For 11 crystals that contain sulfur, we calculated the effective electron mass, effective hole mass and minimum direct gap with rSCAN, using VASP 6.6.1. The results are collected in the table below. Before these calculations, the structures had been relaxed with PBEsol. Unlike the other columns, the mean atomic mass is simply worked out from the formula.

```
crystal      structure  electron mass (mₑ)  hole mass (mₑ)  mean atomic mass (u)  minimum direct gap (eV)
AgAuS             Cmcm                 0.1           0.139                   112                    0.460
Cd2SeS             R3m                 0.1           0.281                    84                    1.163
Zn2SeS             R3m                 0.2           0.331                    60                    2.078
Mg2Cd4Se3S3       P3m1                 0.2           0.483                    69                    1.660
Be2Cd4Se3S3       P3m1                 0.2           0.487                    67                    1.489
Lu2S3             R-3c                 0.9           0.540                    89                    3.116
HfTiPb2S6         Amm2                 0.5           0.626                    83                    1.252
LiSbS2           P-3m1                 0.3           0.680                    48                    1.373
Sc2SO2        P6_3/mmc                 0.8           0.899                    31                    3.147
LiAgS             Cmcm                 0.4           0.929                    49                    2.559
Pt4Te3SeS4         R3m                 0.4           1.139                   114                    0.880
```

As a rule, the effective hole mass tends to be larger where the effective electron mass is larger. Compare Lu2S3 and LiAgS: Lu2S3 has a larger effective electron mass, 0.9 mₑ against 0.4 mₑ, and still its effective hole mass of 0.540 mₑ is smaller than the 0.929 mₑ of LiAgS. For the 3 entries that contain cadmium, the effective electron mass averages 0.2 mₑ. The remaining entries average 0.5 mₑ.